**Computed change in volume per atom, substitution energy and maximum gap near the Fermi level for a set of phosphorus-doped crystals**

The table below collects the calculated change in volume per atom, substitution energy and maximum gap near the Fermi level of 15 phosphorus-doped crystals, obtained with r2SCAN+D3(BJ) in the unnamed code.

```
crystal	crystal structure	defect	change in volume (%)	substitution energy (eV)	max. gap near the Fermi level (eV)
Al2O3	R-3c	P-doped, cell of 40 atoms	4.985	10.93	3.1
ScAlGa4N6	Cm	P-doped, cell of 36 atoms	3.471	3.86	2.3
KNaSe	half-Heusler	P-doped, cell of 24 atoms	0.293	3.57	1.7
MgTa2O6	Pmn2_1	P-doped, cell of 36 atoms	2.133	7.24	1.5
Zn5HgSeS5	P3m1	P-doped, cell of 48 atoms	-0.015	2.60	1.4
Zn2TeSe	P2	P-doped, cell of 24 atoms	-1.251	1.64	1.0
BiSbTeSe2	R3m	P-doped, cell of 35 atoms	-1.138	1.23	0.8
SnSeS	P2/m	P-doped, cell of 24 atoms	-1.659	2.05	0.6
GeBiTe3	P-31m	P-doped, cell of 30 atoms	-3.201	1.19	0.6
InGaZnO4	R3m	P-doped, cell of 28 atoms	4.992	6.97	0.5
InSbTe2S	R3m	P-doped, cell of 35 atoms	-1.724	0.80	0.4
WSeS	P-6m2	P-doped, cell of 24 atoms	-1.055	1.37	0.4
LiAsSe2	C2/m	P-doped, cell of 32 atoms	-0.485	0.23	0.4
Cu2GeSe2S	Cmc2_1	P-doped, cell of 36 atoms	-0.237	0.45	0.3
Bi3Te2S	P-3m1	P-doped, cell of 36 atoms	-0.690	1.40	0.2
```

In general, a larger change in volume per atom goes together with a higher substitution energy, though not in every case. Against this tendency, P-doped Cu2GeSe2S has a larger change in volume per atom than P-doped SnSeS (-0.237 % against -1.659 %) but a lower substitution energy (0.45 eV against 2.05 eV). Among the 3 crystals that contain oxygen, the mean change in volume per atom is 4.037 %, compared with -0.641 % for the remaining ones.